How crystals of space group R3 compare in maximum atomic spin moment and lattice parameter a

VASP calculations at the PBEsol level supplied the maximum atomic spin moment and lattice parameter a of the 16 crystals of space group R3 collected here.

| crystal | max. spin moment of an atom (μB) | a (Å) |
|---|---|---|
| TiAl3O6 | 0.9 | 4.87 |
| Ti2MnCrO6 | 4.2 | 5.03 |
| Li2IrMoO6 | 0.5 | 5.07 |
| NaFeAs2O6 | 3.9 | 5.09 |
| Cu2GeSnO6 | 0.6 | 5.12 |
| Sc2AlFeO6 | 4.0 | 5.13 |
| Cu2SiPbO6 | 0.6 | 5.18 |
| GaFe2BiO6 | 3.6 | 5.18 |
| TiMn2SnO6 | 4.3 | 5.23 |
| LaSc2TiO6 | 0.7 | 5.45 |
| GaFeAs2O6 | 4.0 | 5.50 |
| CrFeBi2O6 | 3.8 | 5.52 |
| Co3RuSi3Ge | 0.3 | 6.35 |
| NbCr2AlSe6 | 2.7 | 6.36 |
| LiMnBe3Au3 | 3.6 | 6.84 |
| Fe3RuSn4 | 1.7 | 7.12 |

No clear link between maximum atomic spin moment and lattice parameter a emerges from these rows. Co3RuSi3Ge has the smallest maximum atomic spin moment in the set, 0.3 μB, while that of TiMn2SnO6 is the largest, at 4.3 μB. Not all of these crystals are known to be makeable. Calculations like these cannot settle that, and some of the crystals exist only on paper.